## Shear modulus, mean nearest-neighbour distance, formation energy and bulk modulus of crystals that contain bismuth

The table below lists the shear modulus, mean nearest-neighbour distance, formation energy and bulk modulus of 7 crystals that contain bismuth. All values were calculated with SevenNet-l3i5 in SevenNet. The calculations describe the crystals as they would be, but they do not show whether all of them can be made. Some exist only on paper.

```
crystal     structure  shear modulus (GPa)  mean nearest-neighbour distance (Å)  formation energy (eV/atom)  bulk modulus (GPa)
CaMg2Bi2        P-3m1                12.97                                 3.02                      −0.521                  35
RbBiF4           R-3m                18.38                                 2.42                      −2.632                  42
La4BiSb          Cmmm                15.27                                 3.32                      −0.840                  51
CsLaBi2O7      P4/mmm                25.65                                 2.26                      −1.539                  58
Bi8Te3SeO8       C2/m                24.50                                 2.56                      −0.925                  68
BiSbN2Cl2        Cmmm                36.62                                 2.31                       0.147                  89
MgBi2O6      P4_2/mnm                51.63                                 2.11                      −1.239                 113
```

When the crystals are compared, those with a higher bulk modulus usually also show a higher shear modulus, though there may be exceptions. An exception is La4BiSb: its bulk modulus is higher than that of RbBiF4 (51 GPa against 42 GPa), yet its shear modulus is lower (15.27 GPa against 18.38 GPa). Of the crystals in the table, MgBi2O6 has the highest shear modulus, at 51.63 GPa, and CaMg2Bi2 has the lowest shear modulus, at 12.97 GPa.